**Calculated band gap and mean nearest-neighbour distance of crystals of space group C2**

The table lists the band gap and mean nearest-neighbour distance of 21 crystals of space group C2, calculated with PBEsol in VASP.

| crystal | band gap (eV) | mean nearest-neighbour distance (Å) |
|---|---|---|
| ZnCrSi | 0.0 | 2.4134 |
| TaNbAl6 | 0.0 | 2.7033 |
| Ta2Nb2AsP3 | 0.0 | 2.5218 |
| V2MnCuTe7 | 0.0 | 2.5894 |
| Au5Sn | 0.0 | 2.8867 |
| NiSi | 0.0 | 2.3557 |
| TaNb3As2P2 | 0.0 | 2.5403 |
| Zn2Sn2SbAs3 | 0.0 | 2.5167 |
| Al3GaTe2Se2 | 0.0 | 2.6355 |
| ZrHf5S2 | 0.0 | 2.4262 |
| LuSbP | 0.0 | 2.6946 |
| Hf2Si3Ge | 0.0 | 2.6388 |
| HfTiSi2Ge2 | 0.0 | 2.6172 |
| Si5C7 | 0.0 | 1.7442 |
| CoCu | 0.0 | 2.4369 |
| Ga4Te3Se3 | 0.5 | 2.4889 |
| Si3PbO8 | 2.0 | 1.6640 |
| ScGa2InB4N8 | 2.5 | 1.7025 |
| K2TaNbO6 | 3.8 | 2.0947 |
| LaYTa2O8 | 3.9 | 1.9784 |
| HfTiSi6O16 | 4.5 | 1.6407 |

The mean nearest-neighbour distance ranges from 1.6407 Å for HfTiSi6O16 to 2.8867 Å for Au5Sn. There is a tendency for the mean nearest-neighbour distance to be smaller in crystals whose band gap is larger. Ga4Te3Se3 has a larger band gap than Si5C7 (0.5 eV against 0.0 eV), but its mean nearest-neighbour distance is larger (2.4889 Å against 1.7442 Å). Whether all of these crystals can actually be made is not shown by such calculations. Several exist only on paper.